We calculated the density of states near the Fermi level and maximum atomic spin moment of 15 films that contain tin with r2SCAN, running the calculations in the unnamed code. The table gathers the results. The geometry of each crystal comes from an earlier relaxation with PBEsol, a separate method.

```
crystal,crystal structure,film,DOS within 0.2 eV of the Fermi level (states/eV per atom),max. spin moment of an atom (μB)
Co3Ru3Si3Ge2Sn(100),–,"14 Å, Sn at the surface",0.421,1.012
MnAlCoSn(110),–,"8 Å, Sn at the surface",0.490,3.028
Mn3Ni3Sn2(0001),–,"8 Å, Ni at the surface",0.539,3.190
MnNi2Sn(110),Heusler,4.2 Å,0.696,3.892
FeSn(10-10),P6/mmm,7.5 Å,0.713,2.625
ScVSn2(100),Pmn2_1,4.2 Å,0.714,2.565
GaFe6Sn(0001),–,"8 Å, Ga at the surface",0.773,2.880
Fe3Sn(110),Fm-3m,8.4 Å,0.795,2.877
Ti3Mn3Sn2(0001),–,"8 Å, Ti at the surface",0.799,2.706
Ti3Sn(110),Fm-3m,6.9 Å,0.816,1.426
Fe6GeSn(0001),–,"8 Å, Ge at the surface",0.858,2.874
Fe6SiSn(0001),–,"8 Å, Si at the surface",0.859,2.864
Mn3Sn(0001),P6_3/mmc,6.4 Å,0.894,3.404
CoRu2Sn(110),Heusler,4.3 Å,0.915,2.223
Mn3Fe3Sn2(0001),–,"8 Å, Fe at the surface",0.987,2.787
```

Of all the crystals listed, MnNi2Sn(110) has the largest maximum atomic spin moment and Co3Ru3Si3Ge2Sn(100) the smallest maximum atomic spin moment, with 3.892 μB and 1.012 μB. If you look for a link between density of states near the Fermi level and maximum atomic spin moment here, you will not find a clear one. Splitting the table helps here. Crystals that contain manganese, 6 in all, average 3.168 μB in maximum atomic spin moment, and the rest average 2.372 μB.